For 6 films with (100) faces, the surface energy and mean nearest-neighbour distance were calculated with PBEsol using GPAW. The results are given in the table below.

| crystal | crystal structure | film | surface energy (J/m²) | mean nearest-neighbour distance (Å) |
|---|---|---|---|---|
| InBi(100) | P4/nmm | 4.9 Å | 0.40 | 3.159 |
| In(100) | I4/mmm | 3.8 Å | 0.60 | 3.103 |
| NaAlGe(100) | P4/nmm | 10.4 Å | 0.64 | 2.747 |
| SnP(100) | I4mm | 9.5 Å | 0.80 | 2.600 |
| Ga2InSbAs2(100) | Imm2 | 4.2 Å | 0.46 | 2.489 |
| MgGeO3(100) | C2/m | 5.3 Å | 0.89 | 1.868 |

When the crystals were compared pairwise, the one with the higher surface energy usually had the smaller mean nearest-neighbour distance. For NaAlGe(100) and Ga2InSbAs2(100), the relation was reversed: NaAlGe(100) had the higher surface energy (0.64 J/m², compared with 0.46 J/m²), yet its mean nearest-neighbour distance (2.747 Å) was larger than that of Ga2InSbAs2(100) (2.489 Å).